For this numerical experiment the net spin moment per atom and volume per atom of 10 crystals of three elements were calculated with PBE, using VASP 6.6.1, and the results are collected in the following table. No calculation was needed for the mean atomic mass, which is obtained directly from the chemical formula.

| crystal | net moment per atom (μB) | mean atomic mass (u) | volume per atom (Å³) |
|---|---|---|---|
| LaFe4Si2 (Pnnm) | 1.01 | 59.8 | 15.1 |
| NdCoB2 (Pmn2_1) | 0.88 | 56.2 | 12.7 |
| CrAuS2 (P-3m1) | 0.75 | 78.3 | 17.3 |
| Mg6VMn6 (C222) | 0.21 | 40.5 | 16.9 |
| Y8Fe5B12 (Imm2) | 0.16 | 44.8 | 13.8 |
| Mn2ZnTe3 (P-3m1) | 0.00 | 93.0 | 24.0 |
| InCo4P10 (R3m) | 0.00 | 44.0 | 16.3 |
| V3Fe2Si3 (Cmcm) | 0.00 | 43.6 | 12.7 |
| Y2NiB10 (Pbam) | 0.00 | 26.5 | 9.8 |
| MgNiB (P6_222) | 0.00 | 31.3 | 11.3 |

Crystals with a higher mean atomic mass tend to have a larger volume per atom as well, although the trend is not strict. One pair that departs from this trend is NdCoB2 and Mg6VMn6. Although the mean atomic mass of NdCoB2 is higher (56.2 u compared with 40.5 u), its volume per atom of 12.7 Å³ is smaller than the 16.9 Å³ found for Mg6VMn6.

The volume per atom of Mn2ZnTe3, 24.0 Å³, is the largest in the set, whereas that of Y2NiB10, 9.8 Å³, is the smallest. Averaged over the 4 crystals that contain boron, the volume per atom comes to 11.9 Å³, compared with 17.1 Å³ for the others. Measured volumes are usually slightly smaller than those from PBE, so the densities computed here are likely slightly too low.